# Computed energy above the bulk and work function across sheets that contain iodine

For 8 sheets that contain iodine, the energy above the bulk and work function were calculated in VASP at the rev-vdW-DF2 level and are listed below.

| crystal | form | energy above the bulk (J/m²) | work function (eV) |
|---|---|---|---|
| NiI2 | 4 layers | 0.254 | 5.3 |
| FeCuI4 | 2 layers | 0.249 | 5.5 |
| CoNiI4 | single layer | 0.269 | 5.0 |
| CoI2O8 | single layer | 0.226 | 8.1 |
| CoI2 | single layer | 0.292 | 4.8 |
| MnBi2P2I2 | single layer | 0.273 | 4.9 |
| FeI2 | 3 layers | 0.252 | 5.1 |
| LiFeI4 | 2 layers | 0.259 | 5.9 |

As a general tendency, a higher energy above the bulk goes with a smaller work function in this table. One exception: LiFeI4 has the higher energy above the bulk (0.259 J/m² against 0.252 J/m² for FeI2), yet its work function (5.9 eV) is larger than that of FeI2 (5.1 eV). At the top of the energy above the bulk range sits CoI2 with 0.292 J/m². At the bottom is CoI2O8 with 0.226 J/m².